## Computed elastic constant C12 and minimum optical phonon frequency across crystals that contain phosphorus

Here are calculated values for 7 crystals that contain phosphorus, covering elastic constant C12 and minimum optical phonon frequency, obtained with PBEsol using VASP. The mean atomic mass does not depend on the calculations at all, as it is fixed by the formula.

| crystal | C12 (GPa) | mean atomic mass (u) | min. optical phonon at Γ (cm⁻¹) |
|---|---|---|---|
| LiPN2 (I-42d) | 26 | 16.5 | 318 |
| AlGa3SbP3 (R3m) | 47 | 56.4 | 76 |
| CsBe4P3 (P4/mmm) | 9 | 32.7 | 74 |
| Pb3BPO3 (P6_3/mmc) | 64 | 88.9 | 37 |
| HfRhP (half-Heusler) | 154 | 104.1 | 214 |
| Ca3BPO3 (P6_3/mmc) | 46 | 26.3 | 81 |
| Sr2Au2AsP (P-6m2) | 65 | 112.5 | 56 |

Crystals with a higher mean atomic mass tend to have a higher elastic constant C12 as well, though the trend is not strict. This does not hold for CsBe4P3 and LiPN2: the mean atomic mass of CsBe4P3 is higher (32.7 u compared with 16.5 u), but its elastic constant C12 is lower, 9 GPa against 26 GPa. The elastic constant C12 is highest for HfRhP, at 154 GPa, and lowest for CsBe4P3, at 9 GPa.